Below are calculated minimum direct gap and electron affinity for 7 films with (11-20) faces. Method: revPBE+D3(BJ), program: GPAW. Structures: relaxed earlier with PBE, then used as they were.

| crystal | crystal structure | film | minimum direct gap (eV) | electron affinity (eV) |
|---|---|---|---|---|
| Sb(11-20) | R-3m | 6.6 Å | 0.518 | 4.08 |
| Ca3Se2S(11-20) | P-6m2 | 8.2 Å | 2.444 | 2.32 |
| GaAlP2(11-20) | P3m1 | 7.8 Å | 2.000 | 3.80 |
| GaInAsP(11-20) | R3m | 6.2 Å | 0.905 | 4.46 |
| Ga2AsN(11-20) | R3m | 7.3 Å | 0.602 | 4.31 |
| Ga3AlN4(11-20) | P3m1 | 8.0 Å | 1.873 | 3.74 |
| GaCuPCl(11-20) | R3m | 3.9 Å | 2.341 | 2.96 |

Crystals with a larger electron affinity mostly have a smaller minimum direct gap, though not in every case. This does not hold for GaInAsP(11-20) and Sb(11-20), though: the electron affinity of GaInAsP(11-20) is larger (4.46 eV compared with 4.08 eV), yet its minimum direct gap is larger than that of Sb(11-20) (0.905 eV compared with 0.518 eV). The electron affinity runs from 2.32 eV for Ca3Se2S(11-20) up to 4.46 eV for GaInAsP(11-20).